# Overview of the bulk modulus and volume per atom of crystals of space group Pmm2

Using VASP 6.6.1 with PBE, I obtained the bulk modulus and volume per atom of 15 crystals of space group Pmm2, listed in the table below.

```
crystal       bulk modulus (GPa)  volume per atom (Å³)
PtIrW2                    319.10                15.329
TaNb3N4                   319.10                10.727
ZnRuB4                    210.27                 9.219
InAuPdPt                  151.44                17.232
BaCaHf2O6                 144.34                14.405
BaSrZr2O6                 141.60                14.894
Al2In2As3P                 60.65                25.573
GaInAsP                    59.01                25.021
Al2In2SbAsP2               58.57                26.342
Al2In2SbAs2P               55.70                27.106
ZnCdSeS                    55.29                24.720
Ga2In2SbAsP2               54.75                26.536
Cd4TeS3                    48.00                28.351
GaInBiAs                   40.78                31.466
CaMgAsCl                   38.27                24.798
```

There is a general tendency for the bulk modulus to be lower when the volume per atom is larger. The tendency does not hold for Al2In2SbAs2P and CaMgAsCl. The volume per atom of Al2In2SbAs2P is larger (27.106 Å³, against 24.798 Å³ for CaMgAsCl). Its bulk modulus is higher (55.70 GPa, against 38.27 GPa). A similar departure occurs for Al2In2As3P relative to ZnCdSeS: the volume per atom is larger for Al2In2As3P (25.573 Å³ versus 24.720 Å³), but the bulk modulus is higher for Al2In2As3P (60.65 GPa versus 55.29 GPa). The mean bulk modulus is 52.53 GPa among the 7 crystals that contain arsenic and 173.64 GPa among the others.